Computed maximum atomic spin moment, maximum zone-centre phonon frequency without LO shift, degree of spin polarisation near the Fermi level and bulk modulus for crystals that contain iron

The table lists maximum atomic spin moment, maximum zone-centre phonon frequency without LO shift, degree of spin polarisation near the Fermi level and bulk modulus for 11 crystals that contain iron, all computed with PBE in VASP 6.6.1.

```
crystal	structure	max. spin moment of an atom (μB)	max. phonon at Γ, no LO shift (cm⁻¹)	degree of spin polarisation (%)	bulk modulus (GPa)
MgFeCo2	Heusler	2.62	354	52	139
Fe3Sn	Fm-3m	2.60	242	45	142
TiFeP	half-Heusler	0.63	294	46	157
Fe2CoAu	Pmmm	2.71	257	52	158
YFeO3	cubic perovskite	2.38	705	68	162
FeRu2Bi	Heusler	3.15	170	55	170
GaFe3	Cu3Au type	2.38	285	40	171
Fe3Co2Ni	P4/mmm	2.78	257	71	183
FeNi2	I4/mmm	2.65	279	59	190
FeCo4	I4/mmm	2.58	284	66	201
AlFe2W	Heusler	0.53	340	90	241
```

Crystals with a larger maximum atomic spin moment mostly have a lower maximum zone-centre phonon frequency without LO shift. MgFeCo2 breaks the pattern relative to GaFe3, with a larger maximum atomic spin moment (2.62 μB vs 2.38 μB) but a higher maximum zone-centre phonon frequency without LO shift (354 cm⁻¹ vs 285 cm⁻¹). YFeO3 has the highest maximum zone-centre phonon frequency without LO shift (705 cm⁻¹), FeRu2Bi the lowest (170 cm⁻¹).